# Films that contain carbon compared by mean nearest-neighbour distance and work function

The table below lists the mean nearest-neighbour distance and work function of 9 films that contain carbon, calculated with PBEsol in the unnamed plane-wave code.

| crystal | crystal structure | film | mean nearest-neighbour distance (Å) | work function (eV) |
|---|---|---|---|---|
| ZrCoBC(100) | P4/nmm | 5.0 Å | 1.81 | 4.4 |
| MnCoTeC(100) | Pmn2_1 | 4.4 Å | 1.99 | 4.7 |
| NbC(110) | rock salt | 6.3 Å | 2.12 | 4.0 |
| W2C(010) | Pbcn | 9.1 Å | 2.07 | 4.5 |
| Si13Ge2C5(11-20) | – | 8 Å, Ge at the surface | 2.00 | 4.5 |
| HfTaC2(11-20) | R-3m | 6.4 Å | 2.11 | 3.8 |
| ZrHf4C5(100) | C2/m | 9.4 Å | 2.19 | 3.8 |
| Zr3TaW2C6(11-20) | – | 9 Å, Ta at the surface | 2.15 | 3.7 |
| ZrHfC2(10-10) | R-3m | 4.7 Å | 2.15 | 3.9 |

- At 2.19 Å, the mean nearest-neighbour distance of ZrHf4C5(100) is the largest listed, whereas that of ZrCoBC(100), at 1.81 Å, is the smallest.
- Sorting the table by work function shows the mean nearest-neighbour distance changing in the opposite direction in most cases, if not in all.
- Not every pair follows it, however. For W2C(010) the work function is 4.5 eV and for ZrCoBC(100) it is 4.4 eV, so W2C(010) has the larger work function, but its mean nearest-neighbour distance of 2.07 Å is larger than the 1.81 Å found for ZrCoBC(100).